**Work function, surface energy and density of states near the Fermi level of selected films with (010) faces that contain ruthenium**

Below are 7 films with (010) faces that contain ruthenium with their work function, surface energy and density of states near the Fermi level. The values come from PBEsol calculations in VASP 6.6.1.

```
crystal,crystal structure,film,work function (eV),surface energy (J/m²),DOS within 0.2 eV of the Fermi level (states/eV per atom)
CoNiRu(010),Imm2,3.5 Å,5.126,3.1,2.4
Ru2P(010),Pnma,3.8 Å,4.865,2.4,1.3
Al3CoRhRu(010),Amm2,4.1 Å,4.850,2.5,1.1
HfTiRuN3(010),Imm2,4.1 Å,3.740,1.6,0.7
Al3NiRu2(010),Cmmm,6.2 Å,4.865,2.5,0.6
NbAl2Ru3(010),Cmmm,6.4 Å,4.694,2.4,0.5
Al4RuMo(010),Cmmm,8.5 Å,3.843,1.1,0.3
```

The surface energy and the work function tend to rise together. The tendency does not hold for Al3CoRhRu(010) and Ru2P(010). Although Al3CoRhRu(010) has the higher surface energy of the two (2.5 J/m², 2.4 J/m²), its work function of 4.850 eV is smaller than the 4.865 eV of Ru2P(010). CoNiRu(010) has the largest work function in the table (5.126 eV) and HfTiRuN3(010) the smallest (3.740 eV).